### Crystals that contain selenium: density, volume per atom and formation energy

Here are calculated values for 20 crystals that contain selenium, covering density, volume per atom and formation energy, obtained with rev-vdW-DF2 using VASP 6.6.1. The mean atomic mass does not depend on the calculations at all, as it is fixed by the formula.

| crystal | structure | density (g/cm³) | volume per atom (Å³) | mean atomic mass (u) | formation energy (eV/atom) |
|---|---|---|---|---|---|
| SnPSe3 | C2/m | 4.528 | 28.353 | 77.3 | -0.20 |
| Cu2SeI2 | Pmmm | 4.988 | 30.619 | 92.0 | -0.17 |
| Ge4Se3S | R3m | 5.132 | 22.630 | 69.9 | -0.28 |
| In8Se7S | R3m | 5.253 | 29.706 | 94.0 | -0.49 |
| In4SeS3 | P1 | 5.374 | 24.503 | 79.3 | -0.57 |
| Pd2SeS3 | Pc | 5.498 | 19.532 | 64.7 | -0.34 |
| Co2SeS | P3m1 | 5.758 | 16.502 | 57.2 | -0.25 |
| V2Mo2Se7S | P3m1 | 6.109 | 19.904 | 73.2 | -0.74 |
| GeBi2Sb2Se7 | P-3m1 | 6.579 | 27.068 | 107.2 | -0.32 |
| CdSe | NiAs type | 6.774 | 23.456 | 95.7 | -0.45 |
| Bi2Sb2Te5Se | C2/m | 6.955 | 32.913 | 137.8 | -0.20 |
| PdSe2 | P6_3/mmc | 7.103 | 20.600 | 88.1 | -0.05 |
| SnPbSe2 | Amm2 | 7.246 | 27.721 | 121.0 | -0.50 |
| TaMo3Se8 | Pmm2 | 7.323 | 20.796 | 91.7 | -0.71 |
| TaWMo2Se8 | P3m1 | 7.867 | 20.904 | 99.0 | -0.67 |
| PtMoSe4 | P2/m | 7.927 | 21.191 | 101.2 | -0.26 |
| Pt2Mo2Te3Se4S | Pm | 8.022 | 22.645 | 109.4 | -0.24 |
| Re4TeSe5S2 | P3m1 | 9.228 | 19.964 | 111.0 | -0.11 |
| ReTeSe | R3m | 9.686 | 22.445 | 130.9 | 0.10 |
| Pt3Te2Se4 | P3m1 | 9.730 | 21.926 | 128.5 | -0.36 |

Crystals with a higher density tend to have a higher mean atomic mass as well, though the trend is not strict. The trend breaks for Co2SeS relative to Cu2SeI2, where a higher density (5.758 g/cm³ rather than 4.988 g/cm³) comes with a mean atomic mass that is lower, namely 57.2 u rather than 92.0 u.

Even with heavier atoms, Cu2SeI2 is less dense than Co2SeS, because the atoms in Cu2SeI2 take up more room (30.619 Å³ per atom against 16.502 Å³). Density is mean atomic mass divided by volume per atom, so the volume difference is what decides it. For the 5 crystals that contain tellurium, the mean density is 8.724 g/cm³. The rest of the table averages 6.231 g/cm³.